For 11 elemental crystals, volume per atom and density were calculated with BLYP using VASP. The results are given below.

| crystal | volume per atom (Å³) | density (g/cm³) |
|---|---|---|
| Cu (C2/m) | 12.76 | 8.3 |
| V (P6/mmm) | 14.11 | 6.0 |
| Be (diamond) | 15.39 | 1.0 |
| Pt (hcp) | 16.86 | 19.2 |
| Al (hcp) | 17.66 | 2.5 |
| Li (P6/mmm) | 19.82 | 0.6 |
| V (diamond) | 19.90 | 4.3 |
| Hf (P6/mmm) | 22.93 | 12.9 |
| Nb (diamond) | 27.60 | 5.6 |
| Sn (Pm-3m) | 31.97 | 6.2 |
| Ca (P6/mmm) | 43.19 | 1.5 |

The largest value of volume per atom is found for Ca, the smallest for Cu. The two values are 43.19 Å³ and 12.76 Å³. Volume per atom and density do not follow each other in any evident way here. Mean atomic mass (u) divided by volume per atom (Å³), times 1.6605, gives the density in g/cm³.